The table lists formation energy and net spin moment per atom for 8 crystals of space group R-3m that contain iron, all calculated with PBEsol in VASP.

```
crystal     formation energy (eV/atom)  net moment per atom (μB)
Fe2Ni2AsP                        -0.32                       0.2
FeAu                              0.26                       1.4
V7Fe6                            -0.16                       0.3
Ta6Fe7                           -0.24                       0.6
Li4Fe3CoO8                       -1.55                       0.8
ThFe3                            -0.06                       1.4
MnFe3                             0.06                       1.8
Th2Fe17                          -0.01                       1.5
```

Where the net spin moment per atom was larger, the formation energy was mostly higher too. The comparison of Li4Fe3CoO8 with V7Fe6 ran the other way. With 0.8 μB against 0.3 μB, Li4Fe3CoO8 had the larger net spin moment per atom, yet its formation energy of -1.55 eV/atom was lower than the -0.16 eV/atom of V7Fe6. The formation energy ranged from -1.55 eV/atom for Li4Fe3CoO8 to 0.26 eV/atom for FeAu.